The formation energy and density of states near the Fermi level shown here for 7 crystals that contain carbon come from LAK calculations run in VASP 6.6.1. Unlike the other columns, the mean atomic mass comes directly from the formula.

```
crystal	formation energy (eV/atom)	DOS within 0.2 eV of the Fermi level (states/eV per atom)	mean atomic mass (u)
Zr5C2N3 (R-3m)	-1.542	0.239	52.2
ZrTa2C3 (P-3m1)	-0.807	0.271	81.5
HfTiCN (P4/mmm)	-1.461	0.273	63.1
TaMoCN (R3m)	-0.497	0.346	75.7
AlWCO (P3m1)	-0.765	0.430	59.7
HfMo2CN2 (P3m1)	-0.557	0.499	68.4
Ti3AlC (Pm-3m)	-0.649	0.568	36.5
```

The highest density of states near the Fermi level in the table belongs to Ti3AlC (0.568 states/eV per atom), the lowest to Zr5C2N3 (0.239 states/eV per atom). Crystals with a higher formation energy mostly have a higher density of states near the Fermi level as well. Against the tendency, TaMoCN has a higher formation energy than Ti3AlC (-0.497 eV/atom against -0.649 eV/atom) and still a density of states near the Fermi level that is lower, 0.346 states/eV per atom against 0.568 states/eV per atom.